This table holds volume per atom, density and formation energy for 20 crystals of two elements. The calculations used r2SCAN-L as implemented in VASP.

| crystal | structure | volume per atom (Å³) | density (g/cm³) | formation energy (eV/atom) |
|---|---|---|---|---|
| SnC7 | P-43m | 8.2 | 5.16 | 1.2977 |
| Mo3Sn | Pm-3n | 16.7 | 10.10 | 0.0717 |
| AlSb | NiAs type | 23.4 | 5.29 | 0.0191 |
| CoSn | P6/mmm | 16.9 | 8.75 | −0.0236 |
| FeNi | P4/mmm | 11.2 | 8.51 | −0.0726 |
| RuSn2 | I4/mcm | 19.9 | 9.41 | −0.0815 |
| Al2Cu | I4/mmm | 14.2 | 4.59 | −0.0843 |
| Al2Cu | I4_1/amd | 14.8 | 4.40 | −0.0966 |
| YMg3 | Fm-3m | 23.8 | 2.83 | −0.0985 |
| AuPb | NiAs type | 26.3 | 12.77 | −0.1051 |
| Rh7Sn | Fm-3m | 14.7 | 11.86 | −0.1248 |
| Al2Cu | I4/mcm | 14.4 | 4.51 | −0.1326 |
| LaMg3 | Fm-3m | 25.7 | 3.42 | −0.1515 |
| Al5Ni | C2/m | 14.4 | 3.72 | −0.1600 |
| Al5W | R32 | 15.0 | 5.88 | −0.1663 |
| V7Rh | Im-3m | 13.3 | 7.16 | −0.1685 |
| VGa | P4/mmm | 13.8 | 7.26 | −0.1977 |
| Al5Mo | R32 | 15.0 | 4.25 | −0.2560 |
| SnO2 | P6_322 | 23.8 | 3.51 | −1.3384 |
| MgS | wurtzite | 22.2 | 2.10 | −1.6062 |

Across the table, the volume per atom ranges from 8.2 Å³ for SnC7 to 26.3 Å³ for AuPb. Knowing the volume per atom of a crystal here does not tell much about its density. The density follows from two numbers: the mean atomic mass and the volume per atom. Divide the first by the second. With u and Å³, multiply by 1.6605 for g/cm³. With 14.8 Å³ and 14.7 Å³, Al2Cu (I4_1/amd) and Rh7Sn are nearly equal in volume per atom. Their density is not: 4.40 g/cm³ versus 11.86 g/cm³.